## Calculated lattice thermal conductivity at 300 K, density and volume per atom of crystals that contain scandium

Below are 6 crystals that contain scandium. Their lattice thermal conductivity at 300 K, density and volume per atom were calculated using PET-OMAD-S as implemented in UPET.

| crystal | structure | lattice thermal conductivity at 300 K (W/(m K)) | density (g/cm³) | volume per atom (Å³) |
|---|---|---|---|---|
| LuScIn2N4 | P2/m | 7.0 | 8.56 | 12.259 |
| ScNiSb | half-Heusler | 13.1 | 6.81 | 18.324 |
| RbScO2 | R-3m | 7.3 | 4.69 | 14.370 |
| ScAlN2 | R-3m | 23.9 | 4.26 | 9.729 |
| LaScO3 | P-6m2 | 10.7 | 4.13 | 18.632 |
| ScAlN2 | P-4m2 | 94.9 | 3.38 | 12.266 |

Crystals with a higher lattice thermal conductivity at 300 K tend to have a lower density. Not every pair fits. ScNiSb has a lattice thermal conductivity at 300 K of 13.1 W/(m K) and RbScO2 one of 7.3 W/(m K), yet the density of ScNiSb (6.81 g/cm³) is higher than that of RbScO2 (4.69 g/cm³). The highest density belongs to LuScIn2N4 (8.56 g/cm³), the lowest density to ScAlN2 (P-4m2) (3.38 g/cm³).